**Calculated net spin moment per atom and lattice parameter a of crystals of space group Pmmm**

The data set covers 7 crystals of space group Pmmm. Their net spin moment per atom and lattice parameter a are computed values, from PW91 calculations run in SIESTA.

```
crystal,net moment per atom (μB),a (Å)
MnFePt2,0.000,2.8124
MnFeNi2,0.000,2.5490
Ti2VWO8,0.170,2.9302
V3WO8,0.351,2.8685
Co2NiIr,1.092,2.5878
MnNiPdPt,1.247,3.7106
FeCoNiPt,1.438,3.6468
```

Sorting the table by net spin moment per atom shows that the lattice parameter a is mostly larger where the net spin moment per atom is larger, though not in every case. One counter-example is Co2NiIr, whose net spin moment per atom of 1.092 μB is larger than the 0.170 μB of Ti2VWO8. Even so, its lattice parameter a is smaller, at 2.5878 Å compared with 2.9302 Å. Splitting the table, the 4 crystals that contain nickel average 0.944 μB in net spin moment per atom, and the remainder 0.174 μB.